The table lists the extinction coefficient at 589 nm and extinction coefficient at 193 nm of 6 crystals that contain gold, which we calculate with PBEsol in GPAW. Unlike the other columns, the mean atomic mass depends only on the formula.

```
crystal            extinction coefficient at 589 nm  mean atomic mass (u)  extinction coefficient at 193 nm
CaAgAuSiS4 (C2)                                0.10                 62.66                              1.85
CaAu2SiS4 (I222)                               0.14                 73.79                              1.82
GaInAu2S4 (I-42m)                              0.81                 88.34                              1.87
AlGaAu2Se4 (I-4)                               1.43                100.82                              1.83
AgAuSn8 (C222)                                 5.98                125.45                              2.05
Au5Sn (R32)                                    4.17                183.93                              1.77
```

The extinction coefficient at 193 nm reaches its maximum for AgAuSn8 (2.05) and its minimum for Au5Sn (1.77). Across the table, the extinction coefficient at 193 nm gives no clear guide to the mean atomic mass.

Calculations of this kind do not show whether all of these crystals can be made, and some of them exist only on paper.